For 16 crystals that contain tellurium, the table gives density, formation energy and volume per atom. The values come from r2SCAN+rVV10 calculations that I run in the unnamed plane-wave code. The column with the mean atomic mass needs no calculation beyond the formula.

| crystal | structure | density (g/cm³) | formation energy (eV/atom) | volume per atom (Å³) | mean atomic mass (u) |
|---|---|---|---|---|---|
| Mg3TeO6 | R-3 | 4.504 | -2.3978 | 10.93 | 29.65 |
| SrMnTeO6 | P312 | 5.083 | -2.1092 | 13.29 | 40.68 |
| La4Te3S3 | R3m | 5.097 | -2.0130 | 33.71 | 103.46 |
| Zr4Te3Se3S2 | P3m1 | 5.372 | -1.2937 | 27.01 | 87.39 |
| GaTe | P6_3mc | 5.389 | -0.4108 | 30.40 | 98.66 |
| ScGeSbTe4 | R3m | 5.907 | -0.5521 | 30.11 | 107.11 |
| Sb4Te4SeS | Pm | 5.942 | -0.1596 | 30.98 | 110.85 |
| TiSnTe4 | P3m1 | 6.149 | -0.4530 | 30.47 | 112.83 |
| Nb4Te5S3 | Cm | 6.194 | -0.8168 | 24.70 | 92.15 |
| GeSb2Te4 | R3m | 6.290 | -0.0962 | 31.17 | 118.08 |
| Cd4Te2SeS | P4/mmm | 6.886 | -0.4922 | 24.59 | 101.98 |
| ZrWTe2S2 | P-6m2 | 7.266 | -0.7209 | 22.64 | 99.06 |
| Hf4Te3Se3S2 | P3m1 | 7.284 | -1.2127 | 26.55 | 116.48 |
| NbW2MoTe8 | P-6m2 | 8.368 | -0.2429 | 26.08 | 131.44 |
| Re2Mo2Te7Se | Pm | 8.434 | -0.1581 | 25.21 | 128.04 |
| TaPtTe4 | P2/m | 8.871 | -0.2804 | 27.65 | 147.74 |

As a rule, though not a strict one, a crystal with a higher formation energy also has a higher mean atomic mass. Compare GaTe with Hf4Te3Se3S2. The formation energy is -0.4108 eV/atom for GaTe and -1.2127 eV/atom for Hf4Te3Se3S2. The mean atomic mass is 98.66 u and 116.48 u. So GaTe has the higher formation energy and yet the lower mean atomic mass. Averaged over the crystals that contain antimony, 3 in all, the formation energy is -0.2693 eV/atom. For the rest it is -0.9693 eV/atom. The formation energy ranges from -2.3978 eV/atom for Mg3TeO6 up to -0.0962 eV/atom for GeSb2Te4.